The table covers 10 films with (11-20) faces that contain bromine. For each one it lists the surface energy, mean nearest-neighbour distance, ionisation energy and band gap, as calculated in GPAW with PBE.

| crystal | crystal structure | film | surface energy (J/m²) | mean nearest-neighbour distance (Å) | ionisation energy (eV) | band gap (eV) |
|---|---|---|---|---|---|---|
| CsKBr2(11-20) | R-3m | 5.0 Å | 0.146 | 3.2414 | 5.66 | 4.088 |
| K3BrCl2(11-20) | P-6m2 | 8.9 Å | 0.210 | 3.0647 | 5.92 | 4.183 |
| Na3BrCl2(11-20) | P-6m2 | 4.0 Å | 0.146 | 2.6698 | 6.99 | 4.796 |
| CsGeBr3(11-20) | R3m | 8.0 Å | 0.045 | 2.7725 | 5.80 | 2.575 |
| GaCuAsBr(11-20) | R3m | 8.1 Å | 0.293 | 2.3721 | 5.18 | 1.349 |
| CrCuAsBr(11-20) | R3m | 7.4 Å | 0.071 | 2.4028 | 4.78 | 0.330 |
| Na2BrCl(11-20) | R-3m | 10.4 Å | 0.278 | 2.8122 | 6.03 | 3.827 |
| K2BrCl(11-20) | R-3m | 4.6 Å | 0.201 | 3.0372 | 5.86 | 4.217 |
| NaAgBrCl(11-20) | R3m | 6.2 Å | 0.195 | 2.6120 | 5.54 | 2.537 |
| CuAgBr2(11-20) | R3m | 4.2 Å | 0.041 | 2.4513 | 5.02 | 1.311 |

Of all the crystals listed, Na3BrCl2(11-20) has the highest ionisation energy (6.99 eV) and CrCuAsBr(11-20) the lowest (4.78 eV). In most cases, going to a crystal with a higher ionisation energy also brings a larger band gap. The tendency does not hold everywhere. Take Na2BrCl(11-20) and K2BrCl(11-20): Na2BrCl(11-20) has the higher ionisation energy, 6.03 eV against 5.86 eV, but its band gap of 3.827 eV is smaller than the 4.217 eV of K2BrCl(11-20). If we split the table, the 3 crystals that contain copper average 4.99 eV in ionisation energy, and the rest average 5.97 eV.